Crystals of space group R32 that contain nitrogen compared by Poisson's ratio, lattice parameter c and elastic constant C12

Listed below are Poisson's ratio, lattice parameter c and elastic constant C12 of 7 crystals of space group R32 that contain nitrogen. Every value was calculated with HSE06 using the unnamed code.

| crystal | Poisson's ratio | c (Å) | C12 (GPa) |
|---|---|---|---|
| TaV2N3 | 0.2051 | 8.123 | 229.8 |
| VMo2N3 | 0.2529 | 8.251 | 195.2 |
| VW2N3 | 0.2602 | 8.323 | 203.5 |
| Ta2VN3 | 0.2075 | 8.378 | 220.5 |
| TaMo2N3 | 0.2683 | 8.466 | 189.3 |
| TaW2N3 | 0.2794 | 8.580 | 209.4 |
| TaNb2N3 | 0.2095 | 8.592 | 218.7 |

In most cases, the Poisson's ratio is lower where the elastic constant C12 is higher. Against the trend, the Poisson's ratio of TaW2N3 (0.2794) is higher than that of VMo2N3 (0.2529), even though the elastic constant C12 of TaW2N3 is higher, 209.4 GPa against 195.2 GPa. Of the crystals in the table, TaV2N3 has the highest elastic constant C12, 229.8 GPa, and TaMo2N3 the lowest elastic constant C12, 189.3 GPa.